The table below lists the effective electron mass and band gap of 13 crystals that contain aluminium, as calculated with LDA in CP2K. Before the present calculations, rev-vdW-DF2 had been used to relax the crystal structures. The mean atomic mass is given by the composition and is therefore independent of the calculations reported here.

```
crystal          mean atomic mass (u)  electron mass (mₑ)  band gap (eV)
AlIn2N3 (Cmcm)                  49.77               0.098           0.54
AlGa2N3 (Cmcm)                  34.74               0.212           1.77
Al3B5As8 (Pmm2)                 45.90               0.256           0.57
Al3B5P8 (Pmm2)                  23.92               0.278           0.64
Al2GaBN4 (Pmm2)                 23.82               0.368           1.80
AlBP2 (Pmm2)                    24.93               0.453           0.39
YAlB2N4 (P3m1)                  24.19               0.456           0.46
ScAlB2N4 (P3m1)                 18.70               0.464           1.10
AlB4PN4 (Cm)                    15.72               0.484           0.56
AlBCO (P3m1)                    16.45               0.499           1.16
AlBN2 (Pmm2)                    16.45               0.502           2.66
AlBN2 (Pmmn)                    16.45               0.570           3.29
AlB5N6 (Amm2)                   13.76               0.611           2.24
```

On the whole, effective electron mass and mean atomic mass move in opposite directions across the table, although individual crystals depart from this. AlBP2 and Al3B5P8 form an exception: the larger effective electron mass belongs to AlBP2 (0.453 mₑ, compared with 0.278 mₑ), whereas its mean atomic mass (24.93 u) is higher than that of Al3B5P8 (23.92 u).